# Calculated minimum direct gaps of crystals that contain germanium

In this section I turn to 14 crystals that contain germanium. Their minimum direct gaps, as listed below, come from calculations with PBEsol that I carried out in GPAW 26.7.0. The column of mean atomic masses stands apart from the others: its values follow from the composition alone.

| crystal | structure | mean atomic mass (u) | minimum direct gap (eV) |
|---|---|---|---|
| GeTe | wurtzite | 100 | 0.650 |
| Ge2TeSe | P3m1 | 88 | 0.396 |
| Lu3GeN3O2 | Fmm2 | 75 | 2.590 |
| CdAg2GeS4 | Pmn2_1 | 66 | 0.498 |
| Cs2GeCl6 | Fm-3m | 61 | 2.108 |
| Ag2Ge2O3 | R-3m | 58 | 0.539 |
| Hf2GeSnO8 | P2/m | 56 | 1.887 |
| GeSn3O8 | Cm | 46 | 1.690 |
| Zr2GeO6 | Immm | 39 | 0.998 |
| GeO2 | Pbca | 35 | 1.982 |
| Si2GeSnO8 | P2/m | 31 | 2.428 |
| SiGeO4 | Cc | 27 | 4.403 |
| SiGeO4 | Ima2 | 27 | 4.125 |
| GeCN2O | P2_1 | 26 | 4.096 |

There is a tendency, though not a strict one, for the mean atomic mass to decrease as the minimum direct gap increases. A counterexample: Lu3GeN3O2 (minimum direct gap 2.590 eV, mean atomic mass 75 u) and Zr2GeO6 (minimum direct gap 0.998 eV, mean atomic mass 39 u). The minimum direct gap of Lu3GeN3O2 is larger, yet its mean atomic mass is higher.

Likewise, Cs2GeCl6 has a larger minimum direct gap than GeSn3O8, at 2.108 eV against 1.690 eV, while its mean atomic mass of 61 u is nonetheless higher than the value of 46 u for GeSn3O8. The minimum direct gap ranges from 0.396 eV for Ge2TeSe to 4.403 eV for SiGeO4 (Cc). I have separated the 3 crystals that contain silicon from the rest. Their mean minimum direct gap is 3.652 eV, against 1.585 eV for the others.